This table gives calculated change in volume per atom, maximum gap near the Fermi level and distance to the site's neighbours for 12 point defects in crystals that contain barium. All values come from PBEsol calculations that we run in the unnamed code.

| crystal | crystal structure | defect | change in volume (%) | max. gap near the Fermi level (eV) | mean distance to neighbours (Å) |
|---|---|---|---|---|---|
| BaSrIClF2 | Pm | 25% Te | 3.217 | 2.85 | 3.44 |
| Ba2ZnAsN | P2_1/m | In-doped, cell of 40 atoms | 1.081 | 0.49 | 2.09 |
| BaIn2O4 | P2_1/m | Tl-doped, cell of 28 atoms | 1.063 | 1.86 | 2.30 |
| BaGeB2O6 | R-3 | 7.14% Al | 0.990 | 4.11 | 1.79 |
| BaTi2PbO6 | I4mm | N-doped, cell of 40 atoms | 0.840 | 1.12 | 2.01 |
| Ba3BPO3 | P6_3/mmc | Ge-doped, cell of 48 atoms | 0.369 | 0.93 | 3.45 |
| Ba2MgAs2 | Cmc2_1 | Rb-doped, cell of 30 atoms | 0.276 | 0.92 | 3.39 |
| Ba4Ta2O9 | P6_3/m | Nb-doped, cell of 30 atoms | -0.083 | 3.95 | 1.88 |
| BaNi2As2O8 | R-3 | P-doped, cell of 52 atoms | -0.912 | 1.04 | 1.56 |
| BaTe | rock salt | S-doped, cell of 32 atoms | -1.521 | 1.47 | 3.31 |
| BaSnO3 | cubic perovskite | Ge-doped, cell of 40 atoms | -1.895 | 0.64 | 1.96 |
| Ba2LaNbO6 | C2/m | Sc-doped, cell of 40 atoms | -2.522 | 2.93 | 2.16 |

The maximum gap near the Fermi level does not follow the distance to the site's neighbours in any clear way here.